# Computed mean nearest-neighbour distance and density of states near the Fermi level for a set of crystals of space group Cmmm

The table lists the mean nearest-neighbour distance and density of states near the Fermi level of 16 crystals of space group Cmmm, which I calculated with r2SCAN+rVV10 in VASP.

\begin{tabular}{lrr}
\hline
crystal & mean nearest-neighbour distance (Å) & DOS within 0.2 eV of the Fermi level (states/eV per atom) \\
\hline
TiMo & 2.6577 & 1.116 \\
Nb3Pd & 2.7762 & 0.809 \\
AlW & 2.6886 & 0.426 \\
AlAuH4 & 1.6203 & 0.008 \\
Nb3Cu & 2.7089 & 0.795 \\
YAuH4 & 1.7938 & 0.073 \\
GaAuH4 & 1.5960 & 0.008 \\
NbW & 2.7865 & 0.645 \\
NbSi & 2.5930 & 0.480 \\
ZrTi2Si2Ge & 2.6163 & 0.498 \\
TaSi & 2.5817 & 0.385 \\
NbAg & 2.7122 & 0.717 \\
AgW3 & 2.7104 & 0.578 \\
HfTa2NbC4 & 2.2429 & 0.295 \\
Nb3Au & 2.8049 & 0.705 \\
TlAuH4 & 1.8562 & 0.078 \\
\hline
\end{tabular}

The mean nearest-neighbour distance ranges from 1.5960 Å for GaAuH4 to 2.8049 Å for Nb3Au. As a tendency, I see a larger mean nearest-neighbour distance in the crystals whose density of states near the Fermi level is higher. Compared with NbW, TiMo has a higher density of states near the Fermi level (1.116 states/eV per atom against 0.645 states/eV per atom) and still a mean nearest-neighbour distance that is smaller (2.6577 Å against 2.7865 Å).